Results for crystals that contain tellurium, band gaps

For 12 crystals that contain tellurium I computed the band gaps with PW91 in Quantum ESPRESSO 7.5, and the results are collected in the table below. Before these calculations, all structures had been relaxed with PBE. Unlike the other columns, the mean atomic mass is simply worked out from the formula.

| crystal | structure | band gap (eV) | mean atomic mass (u) |
|---|---|---|---|
| Mg3TeSeS | P3m1 | 1.42 | 51.92 |
| Zn3TeS2 | I-4m2 | 1.03 | 64.64 |
| PbTe | rock salt | 0.83 | 167.40 |
| Pd4Te5S3 | R3 | 0.00 | 96.66 |
| PdTe2 | Pa-3 | 0.00 | 120.54 |
| Pb4TeS3 | Pm-3m | 0.24 | 131.57 |
| Pd2TeS3 | P2_1 | 0.00 | 72.77 |
| Cd3TeSeS | P3m1 | 0.00 | 95.98 |
| PdPtTe2 | R3m | 0.00 | 139.18 |
| Sc2GeSnTe5 | Cm | 0.45 | 102.14 |
| Pb2TeS | P4/mmm | 0.16 | 143.51 |
| ZnPbTeSe | P3m1 | 0.73 | 119.79 |

Splitting the table, the 4 crystals that contain palladium come to a mean band gap of 0.00 eV, and the others to 0.61 eV. There is no obvious connection between the band gap and the mean atomic mass across these crystals.